Here I collect 10 crystals of the CdI2 type and give their minimum direct gap, c/a ratio, lattice parameter a and width of the top valence band, each calculated with r2SCAN+rVV10 using the unnamed code.

\begin{tabular}{lrrrr}
\hline
crystal & minimum direct gap (eV) & c/a & a (Å) & top valence band width (eV) \\
\hline
CeO2 & 2.67 & 1.23 & 3.59 & 0.57 \\
HfO2 & 5.42 & 1.41 & 3.23 & 1.05 \\
PtS2 & 1.05 & 1.44 & 3.55 & 2.50 \\
PbI2 & 2.59 & 1.55 & 4.56 & 0.92 \\
ZrS2 & 1.81 & 1.59 & 3.67 & 1.97 \\
SnSe2 & 1.49 & 1.63 & 3.83 & 1.56 \\
SnS2 & 2.23 & 1.63 & 3.66 & 1.31 \\
CoBr2 & 1.55 & 1.64 & 3.72 & 0.98 \\
TiS2 & 0.61 & 1.68 & 3.41 & 2.64 \\
SiO2 & 7.49 & 1.70 & 2.67 & 1.30 \\
\hline
\end{tabular}

On the whole, the minimum direct gap is smaller where the width of the top valence band is larger, though not in every case. Compare SiO2 with PbI2. Although SiO2 has the larger width of the top valence band, 1.30 eV against 0.92 eV, its minimum direct gap of 7.49 eV is larger than that of PbI2, 2.59 eV. The largest minimum direct gap in the table belongs to SiO2, at 7.49 eV, and the smallest to TiS2, at 0.61 eV. The width of the top valence band of SnS2 (1.31 eV) is close to that of SiO2 (1.30 eV). Their minimum direct gaps, however, differ clearly, at 2.23 eV and 7.49 eV.